Crystals of space group P4mm that contain fluorine: calculated band gap, volume per atom and lattice parameter c

This table collects PBE+D3(BJ) results for the band gap, volume per atom and lattice parameter c of 7 crystals of space group P4mm that contain fluorine. I performed the calculations with VASP 6.6.1. The mean atomic mass in the table is not a result of the calculations but follows directly from each formula.

```
crystal,band gap (eV),volume per atom (Å³),mean atomic mass (u),c (Å)
Ba2SnPbF8,3.4,17.8,62.71,10.6198
Sr2SnPbF8,3.4,16.4,54.43,10.0681
Ca2SnPbF8,3.4,15.4,46.50,9.7864
SrCa2SnF8,3.8,15.5,36.54,9.4922
LiSbBr2F2,1.1,19.5,54.42,8.1527
AlCuCl2F2,0.9,16.9,33.24,8.0225
ScCuCl2F2,0.0,16.6,36.23,7.9552
```

I observe a tendency for the mean atomic mass to increase along with the lattice parameter c, with some exceptions. Compare Ca2SnPbF8 and LiSbBr2F2. The lattice parameter c of Ca2SnPbF8 is larger (9.7864 Å against 8.1527 Å), but its mean atomic mass is lower (46.50 u against 54.42 u), contrary to the tendency.

Calculations of this type leave open whether each crystal can be made. Several of them are known only on paper.